Computed density, formation energy and volume per atom of selected crystals that contain palladium

The table below lists the density, formation energy and volume per atom of 10 crystals that contain palladium, calculated with PBE in GPAW 26.7.0. The mean atomic mass is determined by the formula and does not depend on the calculations.

```
crystal,density (g/cm³),mean atomic mass (u),formation energy (eV/atom),volume per atom (Å³)
Co2Cu4PdPt (P4mm),10.954,84.19,0.026,12.764
Au3Pd3Sn2 (R3m),13.153,143.45,-0.231,18.109
NiPdTeSe (P3m1),8.233,92.92,-0.241,18.742
LiPdSi2 (Cmcm),4.317,42.38,-0.297,16.300
NiPd5Te6 (P-3m1),8.773,113.03,-0.321,21.394
ScPd5 (F-43m),9.531,96.18,-0.412,16.756
TiPd (CsCl type),8.008,77.14,-0.462,15.996
Pd6SiGe2 (P-6),9.870,90.21,-0.572,15.176
PdGeO2 (Imma),6.345,52.76,-0.754,13.808
HfPdSi (Pnma),10.608,104.33,-0.945,16.332
```

The volume per atom ranges from 12.764 Å³ for Co2Cu4PdPt to 21.394 Å³ for NiPd5Te6. There is a general tendency for the volume per atom to rise with the mean atomic mass: a higher mean atomic mass mostly goes with a larger volume per atom. Co2Cu4PdPt and LiPdSi2 go against this tendency. The mean atomic mass is higher for Co2Cu4PdPt (84.19 u) than for LiPdSi2 (42.38 u), whereas the volume per atom of Co2Cu4PdPt, 12.764 Å³, is smaller than that of LiPdSi2, 16.300 Å³.